Crystals that contain bismuth: maximum zone-centre phonon frequency without LO shift and formation energy

For 18 crystals that contain bismuth, the maximum zone-centre phonon frequency without LO shift and formation energy given below were calculated with PBEsol using the unnamed plane-wave code.

| crystal | max. phonon at Γ, no LO shift (cm⁻¹) | formation energy (eV/atom) |
|---|---|---|
| TaPb2BiO6 (Pmm2) | 816.67 | -1.710 |
| Y2BiO2 (I4/mmm) | 535.24 | -2.771 |
| GaIn4Bi2P3 (Imm2) | 298.40 | -0.048 |
| LiMgBi (half-Heusler) | 367.39 | -0.286 |
| Sr2TaBiO6 (Pmm2) | 776.37 | -2.469 |
| KBi4IO6 (P6/mmm) | 659.55 | -1.139 |
| AuBiF4 (Cmmm) | 408.47 | -1.497 |
| Al2In2BiP3 (Amm2) | 413.19 | -0.176 |
| Ti3Nb3Bi2 (R32) | 240.08 | -0.114 |
| AgBi2 (Cmcm) | 107.17 | 0.078 |
| AlGa4Bi5 (Imm2) | 277.41 | 0.067 |
| In2AuBiSe2 (I-4m2) | 182.81 | -0.101 |
| TlBiO3 (Pbcm) | 661.32 | -0.624 |
| ThBiSe (P4/nmm) | 158.39 | -1.135 |
| K2BiSbTe4 (C2/m) | 145.50 | -0.554 |
| Sr3Bi2O8 (R-3m) | 716.10 | -1.769 |
| Bi2TeCl2O (P-4m2) | 205.19 | -0.427 |
| ScAlBi2O6 (P-6m2) | 789.26 | -2.154 |

The highest formation energy, 0.078 eV/atom, belongs to AgBi2, the lowest, -2.771 eV/atom, to Y2BiO2. The maximum zone-centre phonon frequency without LO shift broadly runs against the formation energy: crystals whose formation energy is higher mostly have a lower maximum zone-centre phonon frequency without LO shift. Although the formation energy of GaIn4Bi2P3 is higher than that of K2BiSbTe4 (-0.048 eV/atom against -0.554 eV/atom), its maximum zone-centre phonon frequency without LO shift is higher (298.40 cm⁻¹ against 145.50 cm⁻¹). The formation energy of KBi4IO6 (-1.139 eV/atom) is close to that of ThBiSe (-1.135 eV/atom), while the maximum zone-centre phonon frequency without LO shift is 659.55 cm⁻¹ and 158.39 cm⁻¹ respectively.